Calculated density and Young's modulus of crystals that contain silicon

Given below are density and Young's modulus of 6 crystals that contain silicon, as calculated with SOGGA using VASP.

\begin{tabular}{lrrr}
\hline
crystal & structure & density (g/cm³) & Young's modulus (GPa) \\
\hline
CuSi2P3 & Imm2 & 3.36 & 139.2 \\
CuAgSi4P6 & Cm & 3.57 & 121.3 \\
AgSi2P3 & Cm & 3.77 & 105.2 \\
Zr2SiGeO8 & I-4m2 & 5.04 & 241.8 \\
ZrHfSiGeO8 & I-4m2 & 6.18 & 252.0 \\
Hf2SiGeO8 & I-4m2 & 7.33 & 262.4 \\
\hline
\end{tabular}

Where the density is higher, the Young's modulus is usually higher as well. The trend is not followed by AgSi2P3 and CuSi2P3. The density of AgSi2P3 is higher (3.77 g/cm³, against 3.36 g/cm³ for CuSi2P3), while the Young's modulus of AgSi2P3, at 105.2 GPa, is lower than the 139.2 GPa of CuSi2P3. Hf2SiGeO8 has the highest density in the table, at 7.33 g/cm³. CuSi2P3 has the lowest, at 3.36 g/cm³.